Point defects in crystals that contain phosphorus, with calculated maximum gap near the Fermi level and maximum atomic spin moment

This table gives the maximum gap near the Fermi level and maximum atomic spin moment of 14 point defects in crystals that contain phosphorus. The values come from PBEsol calculations run in VASP.

```
crystal    crystal structure                                                                  defect  max. gap near the Fermi level (eV)  max. spin moment of an atom (μB)
AlGa2P2N                Imm2                                        P interstitial, cell of 31 atoms                                0.31                               0.2
CdGeP2                 I-42d                                              Bi-doped, cell of 40 atoms                                0.32                               0.1
RuP4                     P-1                                              Co-doped, cell of 30 atoms                                0.33                               0.6
LiCrPBr                 P3m1                                               S-doped, cell of 36 atoms                                0.33                               2.9
AlP                    I-4m2      P vacancy, −2% biaxial strain in the (001) plane, cell of 31 atoms                                0.35                               0.0
LiCoPO4                  I-4                                        P interstitial, cell of 36 atoms                                0.38                               2.5
CaFeP2O7                 P-1                               O vacancy (site 7 of 7), cell of 43 atoms                                0.41                               3.6
B3PC6N2                   P1                                               O-doped, cell of 48 atoms                                0.66                               0.3
GaAlP2                   R3m  Ga vacancy, +4.5% biaxial strain in the (0001) plane, cell of 27 atoms                                0.87                               0.3
Li5PS4Cl2               Amm2                                                                6.25% Bi                                0.88                               0.4
Al3Ga2P5                  Cm                               P vacancy (site 4 of 5), cell of 29 atoms                                1.03                               0.2
Mg2P2O7                 C2/m                                                                  25% Ge                                4.65                               0.2
CsPH2O4               P2_1/m                               H vacancy (1-fold site), cell of 31 atoms                                4.88                               0.5
Li2PNO2               Cmc2_1                                              Ge-doped, cell of 36 atoms                                5.19                               0.2
```

The largest maximum gap near the Fermi level in the table belongs to Ge-doped Li2PNO2, at 5.19 eV. The smallest belongs to the P interstitial in AlGa2P2N, at 0.31 eV. These data show no clear dependence of the maximum gap near the Fermi level on the maximum atomic spin moment. A mean maximum gap near the Fermi level of 3.10 eV holds for the 5 crystals that contain oxygen. The remaining crystals give a mean of 0.56 eV.